### Data for crystals that contain cadmium: calculated formation energy and band gap

Listed here are 8 crystals that contain cadmium with their formation energy and band gap. These are calculated values, obtained with PBEsol in VASP 6.6.1, not measurements. The mean atomic mass listed here follows from the formula alone and is not an output of the calculations.

| crystal | mean atomic mass (u) | formation energy (eV/atom) | band gap (eV) |
|---|---|---|---|
| CdHg5Sb4 (P-42m) | 160.2 | 0.20 | 0.00 |
| Cd2Hg3Se2S3 (R3m) | 108.1 | −0.35 | 0.00 |
| Cd5HgSe6 (P31m) | 103.0 | −0.50 | 0.26 |
| Mg2ZnCd3Se6 (P2/m) | 77.1 | −0.69 | 0.00 |
| Zn4Cd3O7 (Imm2) | 50.8 | −1.27 | 0.00 |
| Zn3CdO4 (R-3m) | 46.6 | −1.28 | 0.25 |
| MgCdGePbO6 (R3) | 51.3 | −1.59 | 0.57 |
| NaCdBO3 (C2/c) | 32.4 | −1.85 | 2.02 |

As a rule, crystals with a higher formation energy have a smaller band gap, though the tendency is not strict. Cd5HgSe6 and Zn4Cd3O7 show an exception. The formation energy is higher for Cd5HgSe6 (−0.50 eV/atom, against −1.27 eV/atom for Zn4Cd3O7), yet the band gap of Cd5HgSe6 is larger: 0.26 eV against 0.00 eV. The 4 crystals that contain oxygen have a mean band gap of 0.71 eV. For the others the mean is 0.07 eV.